All values in this table were calculated with r2SCAN, using GPAW 26.7.0. It covers the ionisation energy, band gap and electron affinity of 9 films with (110) faces. The structures were not relaxed in these runs. They had been relaxed earlier with PBE.

```
crystal         crystal structure                    film  ionisation energy (eV)  band gap (eV)  electron affinity (eV)
In2SbP(110)                     –  8 Å, Sb at the surface                     4.5            0.9                   3.638
InP(110)              zinc blende                   6.3 Å                     5.4            0.9                   4.494
SiGe(110)             zinc blende        15.9 Å, H-capped                     4.6            1.1                   3.463
GaAs(110)             zinc blende                  12.2 Å                     5.2            1.3                   3.938
GaCuTe2(110)                I-42d                   4.3 Å                     5.2            1.4                   3.760
LiAgSi4N6(110)                  –  9 Å, Ag at the surface                     4.8            2.3                   2.481
SiC(110)              zinc blende         7.7 Å, H-capped                     5.3            2.5                   2.842
CsI(110)                CsCl type                   6.6 Å                     5.3            4.2                   1.115
NaCl(110)               rock salt                   6.0 Å                     6.4            4.8                   1.578
```

- Crystals with a larger electron affinity generally had a smaller band gap.
- Against the tendency, GaAs(110) shows a larger electron affinity than In2SbP(110) (3.938 eV vs. 3.638 eV), while its band gap is larger (1.3 eV vs. 0.9 eV).
- Of all entries, InP(110) had the largest electron affinity (4.494 eV) and CsI(110) the smallest (1.115 eV).